Tabulated maximum instantaneous d-shell moment and maximum lasting d-shell moment for crystals of space group P4_2/mnm

The following table gives the calculated maximum instantaneous d-shell moment and maximum lasting d-shell moment of 8 crystals of space group P4_2/mnm. The calculations were carried out with PBEsol+DMFT in w2dynamics 1.1.5 on the bands of Quantum ESPRESSO 7.5. Prior to these calculations, the structures had been relaxed with r2SCAN. DMFT describes the paramagnet at 600 K. No calculation enters the mean atomic mass, which is fixed by the formula of each crystal.

```
crystal  mean atomic mass (u)  max. instantaneous moment of a d shell (μB)  max. lasting moment of a d shell (μB)
V2WO6                    42.4                                        2.153                                  1.909
Ta2PdO6                  62.7                                        1.718                                  1.606
VO2                      27.6                                        1.574                                  0.657
In3Fe                   100.1                                        1.830                                  0.409
V8N                      46.8                                        1.910                                  0.237
TiSe2                    68.6                                        1.499                                  0.063
TiS2                     37.3                                        1.462                                  0.045
Rh2WO6                   54.0                                        1.064                                  0.000
```

The values of the maximum instantaneous d-shell moment extend from 1.064 μB, obtained for Rh2WO6, up to 2.153 μB, obtained for V2WO6. In general, a larger maximum lasting d-shell moment is accompanied by a larger maximum instantaneous d-shell moment, although the relation is not strict. The tendency does not hold for Ta2PdO6 and V8N. Here Ta2PdO6 has the larger maximum lasting d-shell moment (1.606 μB, against 0.237 μB for V8N), but its maximum instantaneous d-shell moment, 1.718 μB, is smaller than the 1.910 μB found for V8N. Averaged over the 3 crystals that contain vanadium, the maximum instantaneous d-shell moment amounts to 1.879 μB. For the rest of the table the corresponding mean is 1.515 μB.